# Lattice parameter a, formation energy, lattice parameter b and effective electron mass across crystals of space group P2

This table covers 6 crystals of space group P2. Its columns give the lattice parameter a, formation energy, lattice parameter b and effective electron mass, computed with r2SCAN+rVV10 using the unnamed code.

| crystal | a (Å) | formation energy (eV/atom) | b (Å) | electron mass (mₑ) |
|---|---|---|---|---|
| MgMnW2O8 | 4.713 | -2.521 | 5.69 | 1.9 |
| SiSn2PbO8 | 4.603 | -1.855 | 5.64 | 0.2 |
| HfSiSn2O8 | 4.616 | -2.573 | 5.56 | 0.3 |
| SiGeSn2O8 | 4.496 | -2.138 | 5.43 | 0.3 |
| TiSi3Sn2O12 | 5.677 | -2.547 | 4.97 | 0.8 |
| SnSiO4 | 5.683 | -2.256 | 4.86 | 0.5 |

Put the effective electron mass next to the lattice parameter a. Where the effective electron mass is larger, the lattice parameter a is mostly larger as well. Compare MgMnW2O8 with SnSiO4. The effective electron mass is 1.9 mₑ for MgMnW2O8 and 0.5 mₑ for SnSiO4. The lattice parameter a is 4.713 Å for MgMnW2O8 and 5.683 Å for SnSiO4. So here the trend breaks, since the lattice parameter a of MgMnW2O8 is smaller.